**Elastic constant C13, density and shear modulus of crystals that contain scandium**

Here we compare elastic constant C13, density and shear modulus for 11 crystals that contain scandium. The values come from calculations with MACE-MPA-0, run in MACE 0.3.16.

\begin{tabular}{lrrr}
\hline
crystal & C13 (GPa) & density (g/cm³) & shear modulus (GPa) \\
\hline
Y2Sc2O (P4/mmm) & 57.5 & 4.304 & 46.94 \\
ScAl2InSe6 (R3) & 39.5 & 4.946 & 24.00 \\
ScAlN2 (P4/mmm) & 146.4 & 4.053 & 152.55 \\
Y2ScGaN4 (R3m) & 93.2 & 5.725 & 81.25 \\
Sc4InN5 (I4/m) & 101.3 & 5.177 & 139.11 \\
ScAlCu2O4 (P-3m1) & 87.5 & 4.646 & 49.47 \\
Sc3AlInN5 (R3m) & 91.7 & 5.141 & 118.89 \\
ScGaInSb3 (I4mm) & 20.4 & 5.985 & 22.10 \\
ScNbSi2O8 (I-4m2) & 140.8 & 4.112 & 86.52 \\
ScSb5O12 (R-3m) & 63.6 & 5.667 & 33.12 \\
RbScCdN2 (P-4m2) & 7.9 & 4.088 & 15.44 \\
\hline
\end{tabular}

Look at shear modulus and elastic constant C13 side by side. A higher shear modulus usually comes with a higher elastic constant C13. Not every crystal fits. Y2Sc2O has a higher shear modulus than ScSb5O12 (46.94 GPa against 33.12 GPa), but a lower elastic constant C13 (57.5 GPa against 63.6 GPa). Split the table in two. The 5 crystals that contain nitrogen average 101.45 GPa in shear modulus, the others 43.69 GPa.